### Computed distance to the site's neighbours and density of states near the Fermi level for point defects in crystals that contain arsenic

Here are distance to the site's neighbours and density of states near the Fermi level of 13 point defects in crystals that contain arsenic. Every number comes from a PBEsol calculation in GPAW 26.7.0.

| crystal | crystal structure | defect | mean distance to neighbours (Å) | DOS within 0.4 eV of the Fermi level (states/eV per atom) |
|---|---|---|---|---|
| Sc2ZrAs2Se2 | Pmmm | 12.5% Sn, +4.5% biaxial strain in the (010) plane | 2.83 | 0.459 |
| Ga3Sb2As | P3m1 | Mg-doped, cell of 24 atoms | 2.64 | 0.146 |
| Ga2SbAs | R3m | Te-doped, cell of 28 atoms | 2.71 | 0.127 |
| FeNiAs4 | R-3m | Ru-doped, cell of 24 atoms | 2.54 | 0.557 |
| MoAs2 | C2/m | 25% Ta | 2.81 | 0.423 |
| Al2GaAs3 | C2/m | Be-doped, cell of 30 atoms | 2.51 | 0.434 |
| SrCu2As2 | P-3m1 | 25% S | 2.41 | 0.510 |
| TaSiAs | P4/nmm | Mn-doped, cell of 24 atoms | 2.63 | 0.274 |
| GaB2As3 | P3m1 | 16.7% Si | 2.33 | 0.219 |
| Pd2As | P-62m | 16.7% Ge | 2.61 | 0.479 |
| In2BiAs | – | 25% Se, sheet | 2.84 | 0.243 |
| GaMoAs | Fmm2 | 20% Sb, +0.8% biaxial strain in the (110) plane | 2.93 | 0.275 |
| Na2Mn2SbAs | P4mm | 25% Cu | 2.75 | 0.618 |

There is no discernible trend of density of states near the Fermi level with distance to the site's neighbours among these entries. Mn-doped TaSiAs and Pd2As with 16.7% Ge have nearly the same distance to the site's neighbours (2.63 Å and 2.61 Å) but clearly different density of states near the Fermi level (0.274 states/eV per atom and 0.479 states/eV per atom). The distance to the site's neighbours of GaMoAs with 20% Sb is the largest in the set (2.93 Å), and that of GaB2As3 with 16.7% Si is the smallest (2.33 Å).